Computed surface energy and net spin moment per atom for a set of films with (001) faces

The following table contains calculated surface energy and net spin moment per atom for 7 films with (001) faces. All calculations used PBEsol and were run in GPAW.

| crystal | crystal structure | film | surface energy (J/m²) | net moment per atom (μB) |
|---|---|---|---|---|
| MnSe(001) | rock salt | 10.5 Å | 0.4 | 2.229 |
| KFeCl3(001) | Pnma | 21.3 Å | 0.2 | 0.800 |
| Co2Cu3(001) | Immm | 12.6 Å | 3.3 | 0.657 |
| MnAl2ReSn2(001) | P-4m2 | 6.1 Å | 1.1 | 0.534 |
| Co2C(001) | Pnnm | 4.3 Å | 3.1 | 0.477 |
| MnReGe2(001) | P2_1 | 9.6 Å | 2.3 | 0.438 |
| CrB(001) | Cmcm | 7.2 Å | 4.3 | 0.281 |

There is a general tendency for the surface energy to decrease as the net spin moment per atom increases. The trend does not hold for Co2Cu3(001) and MnReGe2(001). The net spin moment per atom is larger for Co2Cu3(001) (0.657 μB) than for MnReGe2(001) (0.438 μB), but the surface energy of Co2Cu3(001), 3.3 J/m², is higher than the 2.3 J/m² of MnReGe2(001). MnSe(001) shows the largest net spin moment per atom of all entries, 2.229 μB. At the other end of the range lies CrB(001), with 0.281 μB.